# Volume per atom, effective electron mass and density in a set of crystals that contain aluminium

Here are 7 crystals that contain aluminium. The columns show volume per atom, effective electron mass and density. These are calculated values. The method is PBE, and the program is VASP. The mean atomic mass is known from the formula alone. The calculations do not produce it.

| crystal | volume per atom (Å³) | electron mass (mₑ) | mean atomic mass (u) | density (g/cm³) |
|---|---|---|---|---|
| Li2Al2TeSe3 (C2) | 25.3 | 0.299 | 54 | 3.544 |
| ScAl3In2N6 (P3m1) | 13.0 | 0.241 | 37 | 4.662 |
| Al3InSb2As2 (Pmm2) | 28.2 | 0.060 | 74 | 4.343 |
| Li4AlGa3O8 (C2) | 11.4 | 0.435 | 24 | 3.573 |
| YAl3PN3 (Cm) | 14.3 | 0.341 | 30 | 3.524 |
| ScAlBN3 (P3m1) | 10.4 | 0.868 | 21 | 3.328 |
| ZnAl2In2CdO8 (Imm2) | 12.1 | 0.228 | 42 | 5.793 |

A higher density mostly goes with a smaller effective electron mass. The link is not strict. Not every pair fits. ScAl3In2N6 has the higher density, 4.662 g/cm³ compared with 4.343 g/cm³ for Al3InSb2As2. Its effective electron mass, 0.241 mₑ, is larger than the 0.060 mₑ of Al3InSb2As2. ZnAl2In2CdO8 has the highest density in the table, at 5.793 g/cm³. ScAlBN3 has the lowest, at 3.328 g/cm³.